# Density of states near the Fermi level and outward shift of the neighbours computed for a set of point defects in crystals that contain aluminium

Below are the calculated density of states near the Fermi level and outward shift of the neighbours of 13 point defects in crystals that contain aluminium. The calculations used PBEsol as implemented in VASP.

```
crystal     crystal structure                                                             defect  DOS within 0.4 eV of the Fermi level (states/eV per atom)  mean outward shift of neighbours (Å)
NbAl6W                   Cmmm                                Al-on-Nb antisite, cell of 32 atoms                                                       0.36                                −0.015
AlGaAsN                  P3m1               As vacancy (next to 3 Al and 1 Ga), cell of 31 atoms                                                       0.16                                −0.160
Al4Ni3Pt               P4/mmm                                Al-on-Pt antisite, cell of 32 atoms                                                       0.38                                 0.022
Al3S4                   Fd-3m                                        S vacancy, cell of 55 atoms                                                       0.20                                −0.610
AlCu                   P4/mmm                                       Cu vacancy, cell of 31 atoms                                                       0.28                                −0.020
NbAl12                   Im-3                                       Al vacancy, cell of 25 atoms                                                       0.50                                −0.010
Al2Ga2Sb3P                R3m                                        P vacancy, cell of 31 atoms                                                       0.15                                −0.218
Zr2AlN               P6_3/mmc                                 Al-on-N antisite, cell of 32 atoms                                                       0.40                                 0.204
ScAl3              Cu3Au type                                       Sc vacancy, cell of 31 atoms                                                       0.35                                −0.065
Mg3AlPt2                Fd-3m                                       Al vacancy, cell of 23 atoms                                                       0.39                                 0.035
AlCu3              Cu3Au type                                Cu-on-Al antisite, cell of 32 atoms                                                       0.29                                −0.014
AlGaCu           half-Heusler                                Cu-on-Ga antisite, cell of 24 atoms                                                       0.29                                 0.022
Al2CuRu                  Cmmm  Al-on-Ru antisite (next to 8 Al, 3 Cu and 3 Ru), cell of 32 atoms                                                       0.30                                 0.056
```

- In outward shift of the neighbours, the table spans from the S vacancy in Al3S4, at −0.610 Å, up to the Al-on-N antisite in Zr2AlN, at 0.204 Å.
- On the whole, outward shift of the neighbours and density of states near the Fermi level rise together in this table: where the outward shift of the neighbours is larger, the density of states near the Fermi level is mostly higher too.
- The comparison of the Al-on-Ru antisite in Al2CuRu with the Al vacancy in NbAl12 runs against the tendency: the outward shift of the neighbours of the Al-on-Ru antisite in Al2CuRu is larger (0.056 Å against −0.010 Å), whereas its density of states near the Fermi level is lower (0.30 states/eV per atom against 0.50 states/eV per atom).
- The comparison of the Cu-on-Ga antisite in AlGaCu with the Al-on-Nb antisite in NbAl6W also runs against the tendency. The outward shift of the neighbours of the Cu-on-Ga antisite in AlGaCu is larger (0.022 Å versus −0.015 Å), but its density of states near the Fermi level is lower (0.29 states/eV per atom versus 0.36 states/eV per atom).